## Computed mean nearest-neighbour distance, maximum zone-centre phonon frequency without LO shift and minimum optical phonon frequency for crystals of space group Pmm2

Calculations with PET-OMat-S in UPET have now been completed for 7 crystals of space group Pmm2, and the table presents the resulting mean nearest-neighbour distance, maximum zone-centre phonon frequency without LO shift and minimum optical phonon frequency.

```
crystal	mean nearest-neighbour distance (Å)	max. phonon at Γ, no LO shift (cm⁻¹)	min. optical phonon at Γ (cm⁻¹)
Hf5Ta3Si8	2.6591	358.2	-77
KLuTeSe	2.8843	174.5	27
ZrTaV2Si4	2.5351	403.7	49
Co3Ni2Pt3	2.5697	230.5	53
MnFe2Ni5Pt4	2.5661	261.9	76
AlInAsP	2.4754	384.1	79
VNi2Si	2.4323	332.7	136
```

Where the mean nearest-neighbour distance is larger, the minimum optical phonon frequency is usually lower. KLuTeSe and Hf5Ta3Si8 form an exception: the larger mean nearest-neighbour distance belongs to KLuTeSe (2.8843 Å, compared with 2.6591 Å), whereas its minimum optical phonon frequency (27 cm⁻¹) is higher than that of Hf5Ta3Si8 (-77 cm⁻¹).

A distinction can be drawn between the 3 crystals that contain nickel, with a mean minimum optical phonon frequency of 88 cm⁻¹, and the rest, with 20 cm⁻¹. Of the crystals in the table, VNi2Si has the highest minimum optical phonon frequency, at 136 cm⁻¹, and Hf5Ta3Si8 the lowest, at -77 cm⁻¹.

As is customary, imaginary phonon frequencies are reported in the table as negative numbers. Their occurrence indicates that this form of the structure is not stable.